# Density of states near the Fermi level, change in volume per atom and distance to the site's neighbours across point defects in crystals that contain sulfur

This table gathers the density of states near the Fermi level, change in volume per atom and distance to the site's neighbours of 10 point defects in crystals that contain sulfur, all computed at the rev-vdW-DF2 level with VASP.

```
crystal    crystal structure                      defect  DOS within 0.4 eV of the Fermi level (states/eV per atom)  change in volume (%)  mean distance to neighbours (Å)
VPtS4                  P-3m1  Fe-doped, cell of 24 atoms                                                      0.590                 −3.11                             2.27
VWS4                   P-6m2  Fe-doped, cell of 24 atoms                                                      0.188                 −1.29                             2.30
TaCrS4                 P-6m2  Sn-doped, cell of 24 atoms                                                      0.586                  6.39                             2.55
TaMoSeS3                P3m1  Cl-doped, cell of 24 atoms                                                      0.255                  0.01                             2.56
VWTe2S2                P-6m2  Sb-doped, cell of 24 atoms                                                      0.533                  5.54                             2.64
W2Te3S                    Pm                      25% Sb                                                      0.455                  2.30                             2.67
NbS2                     R3m                      25% Sb                                                      0.459                  6.78                             2.68
TiMoSe2S2               P3m1  As-doped, cell of 24 atoms                                                      0.372                 −0.64                             2.73
NbWTe3S                 P3m1  Sb-doped, cell of 24 atoms                                                      0.472                 −0.90                             2.91
Nb2WMoS8               P-6m2  Sb-doped, cell of 36 atoms                                                      0.381                  1.39                             2.97
```

In this table, the change in volume per atom and the density of states near the Fermi level show no clear relation to each other. A mean density of states near the Fermi level of 0.336 states/eV per atom is found for the 3 entries that contain molybdenum, compared with 0.469 states/eV per atom for the rest.